Listed here are 10 cadmium-doped crystals that contain platinum together with their change in volume per atom, distance to the site's neighbours and substitution energy, each value having been calculated at the PET-MAD-S 1.6 level in UPET 0.3.1.

| crystal | crystal structure | defect | change in volume (%) | mean distance to neighbours (Å) | substitution energy (eV) |
|---|---|---|---|---|---|
| Ag3Pt | Cu3Au type | Cd-doped, cell of 32 atoms | 0.207 | 2.88 | -0.767 |
| InPt5P | P4/mmm | Cd-doped, cell of 28 atoms | -0.047 | 2.86 | 0.590 |
| InHgPt | P3m1 | Cd-doped, cell of 36 atoms | -0.047 | 2.85 | 0.410 |
| AlPt3 | Cu3Au type | Cd-doped, cell of 32 atoms | 1.058 | 2.82 | 1.893 |
| In2Pt | antifluorite | Cd-doped, cell of 24 atoms | -0.042 | 2.81 | 0.405 |
| Al4CuPt3 | R3 | Cd-doped, cell of 32 atoms | 1.942 | 2.75 | 1.143 |
| AlGa7Pt4 | P-43m | Cd-doped, cell of 48 atoms | 0.792 | 2.73 | 0.571 |
| TiAl6Pt2 | I4/mmm | Cd-doped, cell of 36 atoms | 0.961 | 2.66 | 1.569 |
| Al6Ni2CuPt | P3m1 | Cd-doped, cell of 30 atoms | 1.681 | 2.58 | 1.537 |
| PtN2 | Pa-3 | Cd-doped, cell of 48 atoms | 1.441 | 2.21 | 1.755 |

As a rule, those crystals whose change in volume per atom is larger have a distance to the site's neighbours that is smaller. An exception is Cd-doped Ag3Pt compared with Cd-doped InHgPt. Its change in volume per atom is larger: 0.207 % versus -0.047 %. Its distance to the site's neighbours is larger: 2.88 Å versus 2.85 Å. Similarly, whereas Cd-doped AlPt3 has a larger change in volume per atom than Cd-doped AlGa7Pt4 (1.058 % and 0.792 % respectively), the distance to the site's neighbours of Cd-doped AlPt3 is larger than that of Cd-doped AlGa7Pt4, with values of 2.82 Å and 2.73 Å. The 3 crystals that contain indium have a mean distance to the site's neighbours of 2.84 Å, compared with 2.66 Å for the others.

The defects are neutral, and their energies refer to atoms exchanged with the pure elements.